Density and volume per atom, computed for crystals of space group P6/mmm

We calculated density and volume per atom for 13 crystals of space group P6/mmm with PBE, using VASP 6.6.1, and put the results in the table below. The mean atomic mass follows directly from the chemical formula, so no calculation was needed for it.

```
crystal  mean atomic mass (u)  density (g/cm³)  volume per atom (Å³)
HgH5                     34.3             8.34                   6.8
MnC6                     18.1             3.53                   8.5
Li2TiO2                  18.7             3.19                   9.8
Na5H                     19.3             0.87                  36.7
Nd2WAs3                 116.2             7.99                  24.2
NiF                      38.8             5.77                  11.2
PtSe2                   117.7            10.48                  18.6
NiSi2                    38.3             3.08                  20.6
ScAl3P2                  31.3             3.05                  17.1
Nb2SiN                   57.0             5.49                  17.2
SiSbTe2                 101.3             5.15                  32.7
Ga2PN                    46.1             4.38                  17.5
TaH                      91.0            11.47                  13.2
```

There's a general trend here: the higher the mean atomic mass, the higher the density, more or less. SiSbTe2 and HgH5 don't follow the trend. The mean atomic mass of SiSbTe2 is 101.3 u, that of HgH5 34.3 u, yet SiSbTe2 has the lower density: 5.15 g/cm³ against 8.34 g/cm³. The volume per atom is 32.7 Å³ for SiSbTe2 and 6.8 Å³ for HgH5. Since density is mean atomic mass divided by volume per atom, the larger volume makes SiSbTe2 less dense, heavier atoms and all. The range of density runs from 0.87 g/cm³ for Na5H up to 11.47 g/cm³ for TaH.